# The elastic constant C33 and elastic constant C13 of crystals of space group P6_3/mmc from calculation

The following table gives 13 crystals of space group P6_3/mmc together with their elastic constant C33 and elastic constant C13, as obtained from PET-OMAD-S calculations run in UPET.

<table>
<tr><th>crystal</th><th>C33 (GPa)</th><th>C13 (GPa)</th></tr>
<tr><td>CsNa2</td><td>11</td><td>1</td></tr>
<tr><td>KSnP</td><td>28</td><td>7</td></tr>
<tr><td>Ba3AgN</td><td>54</td><td>7</td></tr>
<tr><td>BaInAs</td><td>56</td><td>21</td></tr>
<tr><td>Li3Bi</td><td>58</td><td>2</td></tr>
<tr><td>LiInSn</td><td>77</td><td>19</td></tr>
<tr><td>Cd2Bi</td><td>101</td><td>36</td></tr>
<tr><td>Mg2CdPt</td><td>130</td><td>36</td></tr>
<tr><td>KNbS2</td><td>160</td><td>37</td></tr>
<tr><td>Nb2SiAs</td><td>214</td><td>128</td></tr>
<tr><td>Hf4AlN3</td><td>294</td><td>126</td></tr>
<tr><td>InCuO2</td><td>332</td><td>102</td></tr>
<tr><td>AlW4C3</td><td>352</td><td>205</td></tr>
</table>

A higher elastic constant C33 and a higher elastic constant C13 tend to go together in these crystals, even if not every crystal fits the pattern. InCuO2 and Nb2SiAs are an example that does not fit. Although the elastic constant C33 of InCuO2 is higher (332 GPa, versus 214 GPa for Nb2SiAs), its elastic constant C13 is lower (102 GPa, versus 128 GPa). The elastic constant C33 is highest for AlW4C3 (352 GPa) and lowest for CsNa2 (11 GPa).